We look at 10 films with (100) faces in this table. The ionisation energy and band gap were calculated with PBEsol, using GPAW 26.7.0. The geometry of each crystal was relaxed earlier, using PBE.

| crystal | crystal structure | film | ionisation energy (eV) | band gap (eV) |
|---|---|---|---|---|
| Ga4InP5(100) | Imm2 | 7.9 Å | 5.39 | 1.266 |
| Ga3SbAsP(100) | Imm2 | 8.2 Å | 4.62 | 0.669 |
| SiGeO4(100) | P-42_1m | 6.5 Å | 8.46 | 2.852 |
| CdSO4(100) | Pmn2_1 | 13.2 Å | 7.46 | 2.538 |
| ZrO2(100) | P4_2/nmc | 5.4 Å | 5.01 | 2.626 |
| HfSiSe(100) | P4/nmm | 7.1 Å | 4.95 | 0.201 |
| GaIn2As3(100) | Imm2 | 6.4 Å | 4.92 | 0.485 |
| Si2GeC(100) | Pmn2_1 | 8.4 Å | 4.88 | 0.323 |
| Sc2GeTe4(100) | I-4m2 | 8.9 Å | 4.85 | 0.663 |
| SiO2(100) | – | 8 Å, O at the surface | 8.48 | 4.437 |

The band gap spans a range from 0.201 eV for HfSiSe(100) to 4.437 eV for SiO2(100). In most cases a higher ionisation energy goes with a larger band gap. The tendency does not always hold. For HfSiSe(100) the ionisation energy is 4.95 eV, for Ga3SbAsP(100) it is 4.62 eV. The band gap of HfSiSe(100) is 0.201 eV, which is smaller than the 0.669 eV of Ga3SbAsP(100). Compare ZrO2(100) with HfSiSe(100). The ionisation energy is almost equal (5.01 eV and 4.95 eV). The band gap is not: 2.626 eV for ZrO2(100), 0.201 eV for HfSiSe(100). Among the crystals that contain oxygen, 4 in all, the mean band gap is 3.113 eV. Among the others it is 0.601 eV.